The density of states near the Fermi level, mean nearest-neighbour distance, maximum atomic spin moment and degree of spin polarisation near the Fermi level of crystals of space group Pmm2

For 11 crystals of space group Pmm2, the density of states near the Fermi level, mean nearest-neighbour distance, maximum atomic spin moment and degree of spin polarisation near the Fermi level come from calculations with rev-vdW-DF2 in VASP 6.6.1. The table collects them.

| crystal | DOS within 0.2 eV of the Fermi level (states/eV per atom) | mean nearest-neighbour distance (Å) | max. spin moment of an atom (μB) | degree of spin polarisation (%) |
|---|---|---|---|---|
| TiMnSe2Br2 | 0.47 | 2.564 | 3.9 | 31.4 |
| Mn2SeI2O | 0.29 | 2.420 | 3.8 | 38.5 |
| Cr2BiIBr2 | 0.47 | 2.606 | 3.4 | 83.2 |
| Cr2SeI2O | 0.44 | 2.394 | 3.1 | 96.9 |
| FeNiAsCl | 0.97 | 2.357 | 2.4 | 40.1 |
| FeCo3 | 1.17 | 2.465 | 2.4 | 47.8 |
| VFeS2F2 | 0.79 | 2.111 | 2.2 | 9.2 |
| MnFeTeSe | 0.58 | 2.435 | 2.1 | 15.9 |
| Co2SeI2O | 1.02 | 2.391 | 0.9 | 55.5 |
| TaRuPb2O6 | 0.31 | 2.098 | 0.7 | 45.3 |
| LaCoSO2 | 0.61 | 2.081 | 0.2 | 9.9 |

- As a tendency, the mean nearest-neighbour distance is larger in crystals whose maximum atomic spin moment is larger.
- FeNiAsCl and MnFeTeSe break the tendency. With 2.4 μB, FeNiAsCl has a larger maximum atomic spin moment than MnFeTeSe, which has 2.1 μB. Yet the mean nearest-neighbour distance of FeNiAsCl, 2.357 Å, is smaller than that of MnFeTeSe, 2.435 Å.
- Mn2SeI2O and FeCo3 also break the trend. Mn2SeI2O has the larger maximum atomic spin moment (3.8 μB against 2.4 μB), but its mean nearest-neighbour distance is smaller (2.420 Å against 2.465 Å).
- The mean nearest-neighbour distance is largest for Cr2BiIBr2 (2.606 Å) and smallest for LaCoSO2 (2.081 Å).

These calculations do not show whether all of these crystals can be made. Some exist only on paper.